Calculated outward shift of the neighbours and maximum shift of a host atom of point defects in crystals that contain niobium

The outward shift of the neighbours and maximum shift of a host atom of 12 point defects in crystals that contain niobium appear in the table that follows. They come from calculations with r2SCAN+rVV10, carried out in the unnamed code.

```
crystal	crystal structure	defect	mean outward shift of neighbours (Å)	max. shift of a host atom (Å)
ScNbPb2O6	Amm2	O vacancy (next to 1 Nb), cell of 29 atoms	0.29	0.694
Nb2Si3C5	P3m1	C vacancy (site 1 of 5), cell of 39 atoms	0.22	0.579
YNbO4	C2/c	Y vacancy, cell of 23 atoms	0.17	0.370
NbVO5	Cm	Nb-on-V antisite, cell of 28 atoms	0.10	0.175
TaNb4N5	P-6m2	Ta vacancy, cell of 39 atoms	0.07	0.157
NbWSe4	P-6m2	W vacancy, cell of 23 atoms	0.04	0.106
TiTaNb2C4	P2/m	Nb-on-Ti antisite, cell of 32 atoms	0.02	0.028
Nb2AsC	P6_3/mmc	As vacancy, cell of 31 atoms	0.02	0.036
ZrTiNbN3	Imm2	Zr-on-Nb antisite, cell of 30 atoms	0.00	0.101
NbCuPd6	P4/mmm	Nb vacancy, cell of 31 atoms	0.00	0.023
TaNbCo6	P-6m2	Co vacancy (site 2 of 2), cell of 23 atoms	-0.01	0.090
NbWSe3S	Pmm2	W-on-Nb antisite (next to 6 Se), cell of 24 atoms	-0.04	0.066
```

As a general tendency, where the outward shift of the neighbours is larger, the maximum shift of a host atom is larger too. Compare the Nb-on-Ti antisite in TiTaNb2C4 with the Co vacancy in TaNbCo6: the Nb-on-Ti antisite in TiTaNb2C4 has the larger outward shift of the neighbours, 0.02 Å as against -0.01 Å, and yet its maximum shift of a host atom (0.028 Å) is smaller than that of the Co vacancy in TaNbCo6 (0.090 Å). Taking the 3 crystals that contain oxygen on their own, we find a mean maximum shift of a host atom of 0.413 Å. For the remainder the mean is 0.132 Å. The largest maximum shift of a host atom in the table belongs to the O vacancy in ScNbPb2O6, at 0.694 Å, and the smallest to the Nb vacancy in NbCuPd6, at 0.023 Å.